Table of density and volume per atom for crystals of space group P-43m

The table below lists the density and volume per atom of 7 crystals of space group P-43m, calculated with SOGGA11 in VASP. No calculation is needed for the mean atomic mass, which is fixed by the formula of each crystal.

```
crystal   density (g/cm³)  mean atomic mass (u)  volume per atom (Å³)
SiGe4Sn3             5.27                    84                  26.6
Ga4BiP3              5.29                    73                  22.8
Cu3BiS4              5.34                    66                  20.5
Ga4SbP3              4.59                    62                  22.3
Si3Ge4Sn             4.48                    62                  22.8
Ga4AsP3              4.43                    56                  20.9
Cu3PS4               4.18                    44                  17.4
```

Volume per atom and mean atomic mass follow each other loosely: the crystals with a larger volume per atom are mostly those with a higher mean atomic mass. A counterexample is given by Ga4SbP3 and Cu3BiS4. Although Ga4SbP3 has the larger volume per atom (22.3 Å³ against 20.5 Å³), a lower mean atomic mass is obtained for it (62 u against 66 u). A steady increase in volume per atom is seen when one element is replaced by the next one down its group: Ga4AsP3 20.9 Å³, Ga4SbP3 22.3 Å³, Ga4BiP3 22.8 Å³. Of the crystals listed, 4 contain phosphorus. Their mean volume per atom is 20.9 Å³, against 23.3 Å³ for the remainder. Of all entries, SiGe4Sn3 has the largest volume per atom, at 26.6 Å³, while Cu3PS4 has the smallest volume per atom, at 17.4 Å³.